**Formation energy, estimated Vickers hardness and mean nearest-neighbour distance of crystals that contain arsenic**

All formation energy, estimated Vickers hardness and mean nearest-neighbour distance values in the following table come from PET-OMat-S calculations in UPET 0.3.1. The table covers 21 crystals that contain arsenic.

```
crystal              formation energy (eV/atom)  estimated Vickers hardness (GPa)  mean nearest-neighbour distance (Å)
Al3Ga3AsN5 (Cm)                           -0.68                                13                               1.9808
Al3GaB2As4P2 (Cm)                         -0.21                                 8                               2.2153
Ga6As4PN (Pmm2)                           -0.27                                 6                               2.2865
In5As2N3 (I-4m2)                           0.09                                 4                               2.3205
Al6AsP5 (P3m1)                            -0.60                                 7                               2.3948
AlGa2AsP2 (I-4m2)                         -0.45                                 7                               2.4074
Al3Ga2In3As2P6 (P1)                       -0.39                                 6                               2.4308
AlGa5As5P (Pm)                            -0.37                                 6                               2.4546
Al2Ga3InAs5P (Cm)                         -0.37                                 6                               2.4668
Ga3SbAsP (Imm2)                           -0.25                                 5                               2.4953
Ga2InAs3 (P3m1)                           -0.27                                 5                               2.5184
AlGaInAs3 (Pmm2)                          -0.33                                 5                               2.5274
AlGa4Sb2As3 (R3m)                         -0.23                                 5                               2.5391
GaInAs2 (P-4m2)                           -0.26                                 4                               2.5569
AlIn5As3P3 (Cm)                           -0.26                                 4                               2.5578
AlGaIn2SbAs3 (Pmm2)                       -0.25                                 4                               2.5789
Al2GaSb2As (Pm)                           -0.22                                 5                               2.5816
In7As3P4 (R3m)                            -0.23                                 4                               2.6020
GaIn2SbAs2 (I-4m2)                        -0.18                                 4                               2.6467
In5SbAs3P (R3m)                           -0.19                                 4                               2.6702
In6Sb5As (P-4m2)                          -0.13                                 3                               2.8313
```

In most cases, the crystals whose formation energy is higher are those whose estimated Vickers hardness is lower. There are exceptions, such as Al3GaB2As4P2 and AlGaInAs3: Al3GaB2As4P2 has the higher formation energy (-0.21 eV/atom against -0.33 eV/atom), yet its estimated Vickers hardness is higher (8 GPa against 5 GPa). The same happens with Al2GaSb2As and GaInAs2. Although the formation energy of Al2GaSb2As is higher than that of GaInAs2 (-0.22 eV/atom and -0.26 eV/atom), the estimated Vickers hardness of Al2GaSb2As is higher: 5 GPa compared with 4 GPa.